The values below are shear modulus and Debye temperature of 13 crystals that contain gallium, computed with PBE as implemented in VASP.

| crystal | shear modulus (GPa) | elastic Debye temperature (K) |
|---|---|---|
| Al2GaInN4 (P-4m2) | 92 | 615 |
| ScAl2GaN4 (Cm) | 80 | 658 |
| MgGa2O4 (R3m) | 78 | 594 |
| Al2GaAsN2 (Imm2) | 66 | 527 |
| ScGaIn2O6 (P-6m2) | 64 | 476 |
| AlGa4P5 (Imm2) | 50 | 444 |
| GaCd2Ni3 (P4/mmm) | 42 | 297 |
| LiGaC (P6_3/mmc) | 42 | 466 |
| Al3GaIn2P6 (Cm) | 41 | 405 |
| Al3GaIn2P6 (P31m) | 41 | 401 |
| Al2Ga2SbAs2P (Cm) | 38 | 342 |
| Al2GaSb2As (Pm) | 32 | 293 |
| AlGaSe3 (Cc) | 20 | 239 |

As a tendency, the shear modulus grows with the Debye temperature across these crystals. Against this tendency, Al3GaIn2P6 (Cm) combines a higher Debye temperature than GaCd2Ni3 (405 K against 297 K) with a shear modulus that is lower (41 GPa against 42 GPa).

These calculations do not show whether all of these crystals can be made, and some exist only on paper.